The following table covers 9 crystals of space group Pa-3 that contain arsenic. It shows their calculated lattice parameter a and density, obtained with PET-OMat-S in UPET 0.3.1. Unlike the other columns, the mean atomic mass was not computed. It is simply read off from the formula.

| crystal | a (Å) | mean atomic mass (u) | density (g/cm³) |
|---|---|---|---|
| NiAs2 | 5.7888 | 70 | 7.1 |
| InAs | 7.5556 | 95 | 5.8 |
| AlAs | 7.0219 | 51 | 3.9 |
| NbAs2 | 6.4333 | 81 | 6.1 |
| PdAs2 | 6.0747 | 85 | 7.6 |
| PtAs2 | 6.0626 | 115 | 10.3 |
| CoAs2 | 5.7503 | 70 | 7.3 |
| MoAs2 | 6.3005 | 82 | 6.5 |
| GaAs | 7.0541 | 72 | 5.5 |

The density and the lattice parameter a tend to move in opposite directions. A crystal with a higher density usually has a smaller lattice parameter a. InAs and AlAs go against this tendency. InAs has the higher density of the two (5.8 g/cm³ and 3.9 g/cm³), but its lattice parameter a of 7.5556 Å is larger than that of AlAs, which is 7.0219 Å.